Here we compare 8 crystals of four elements in terms of their volume per atom and net spin moment per atom. The values were computed with PBE+U, using VASP.

<table>
<tr><th>crystal</th><th>structure</th><th>volume per atom (Å³)</th><th>net moment per atom (μB)</th></tr>
<tr><td>Na2EuP2C</td><td>P2_1/c</td><td>23.9</td><td>0.0</td></tr>
<tr><td>Sr2ScNiO5</td><td>Ima2</td><td>14.4</td><td>0.0</td></tr>
<tr><td>Ba2NaNi3O6</td><td>Fmmm</td><td>14.3</td><td>0.0</td></tr>
<tr><td>Cs2V2Al2O7</td><td>Cm</td><td>19.9</td><td>0.0</td></tr>
<tr><td>Sr2FeCuF9</td><td>P2_1</td><td>14.3</td><td>0.3</td></tr>
<tr><td>La4Fe2NiO10</td><td>I4/mmm</td><td>13.1</td><td>0.5</td></tr>
<tr><td>Ca2FeNiO5</td><td>Ima2</td><td>12.4</td><td>0.7</td></tr>
<tr><td>MnCoSbO6</td><td>P4_2nm</td><td>10.7</td><td>0.8</td></tr>
</table>

The 3 crystals that contain iron have a mean net spin moment per atom of 0.5 μB, the others one of 0.2 μB. There is a general tendency for the net spin moment per atom to be smaller where the volume per atom is larger.